Below are 6 crystals of space group C222_1 that contain silicon. For each one the table gives the volume per atom, lattice parameter c, formation energy and density, as calculated with PET-OMAD-S in UPET 0.3.1.

| crystal | volume per atom (Å³) | c (Å) | formation energy (eV/atom) | density (g/cm³) |
|---|---|---|---|---|
| Si2C | 12.145 | 5.645 | 0.3346 | 3.107 |
| Si3GeC2 | 13.233 | 4.730 | 0.1313 | 3.784 |
| Si4GeC | 16.281 | 5.079 | 0.0850 | 3.348 |
| Si4GeSn | 22.484 | 5.646 | 0.0757 | 3.738 |
| TiTaSiC3 | 12.409 | 4.649 | −0.0221 | 6.533 |
| BaCaSi4 | 22.902 | 6.515 | −0.3915 | 3.501 |

The largest lattice parameter c in the table belongs to BaCaSi4 (6.515 Å). The smallest lattice parameter c belongs to TiTaSiC3 (4.649 Å). In most cases, the crystals with a larger volume per atom also show a larger lattice parameter c. Exceptions exist. Take Si3GeC2: its volume per atom, 13.233 Å³, is larger than that of Si2C, 12.145 Å³. Yet its lattice parameter c, 4.730 Å, is smaller than that of Si2C, 5.645 Å.